## Computed change in volume per atom and substitution energy for point defects in crystals that contain aluminium

What follows is a table of 14 point defects in crystals that contain aluminium with their change in volume per atom and substitution energy, each value calculated with PET-OMat-S in UPET.

| crystal | crystal structure | defect | change in volume (%) | substitution energy (eV) |
|---|---|---|---|---|
| Al | I4/mmm | Pb-doped, cell of 36 atoms | 3.5 | 1.5 |
| Al2GaN3 | Cmc2_1 | S-doped, cell of 36 atoms | 3.1 | 2.1 |
| Al2Pt | antifluorite | Pb-doped, cell of 24 atoms | 2.5 | 1.9 |
| AlGa2As3 | Imm2 | Sn-doped, cell of 30 atoms | 1.9 | 0.9 |
| Al2In6AsN7 | Cm | Pb-doped, cell of 32 atoms | 1.6 | 1.9 |
| NbAl2Ni | I-4m2 | Sn-doped, cell of 36 atoms | 1.5 | 0.9 |
| Al5FeCu4 | P4/mmm | Ru-doped, cell of 40 atoms | 0.8 | -0.7 |
| GaAlSb2 | P-4m2 | Bi-doped, cell of 32 atoms | 0.7 | 0.5 |
| TiNbAl3Co3 | R-3m | Mn-doped, cell of 32 atoms | 0.6 | 0.2 |
| SrAl4 | I4/mmm | Ge-doped, cell of 25 atoms | 0.3 | 0.0 |
| Al3NiPt | Cm | Si-doped, −0.5% biaxial strain in the (11-20) plane, cell of 30 atoms | -0.2 | 0.5 |
| ZnAl | R-3m | Si-doped, cell of 32 atoms | -0.4 | 0.6 |
| Ti2TaAl5 | P4/mmm | W-doped, cell of 32 atoms | -0.6 | 0.6 |
| LaAlO3 | R-3c | Er-doped, cell of 40 atoms | -0.9 | 0.4 |

Of all the crystals in the table, Pb-doped Al has the largest change in volume per atom, at 3.5 %, while Er-doped LaAlO3 has the smallest, at -0.9 %. The substitution energy and the change in volume per atom broadly go together here, so that a higher substitution energy usually comes with a larger change in volume per atom. Not every pair fits, though. W-doped Ti2TaAl5 has a substitution energy of 0.6 eV and Ru-doped Al5FeCu4 one of -0.7 eV, so W-doped Ti2TaAl5 is the one with the higher substitution energy, and still its change in volume per atom of -0.6 % is smaller than the 0.8 % of Ru-doped Al5FeCu4. All defects here are neutral, with energies given for atoms exchanged with the pure elements.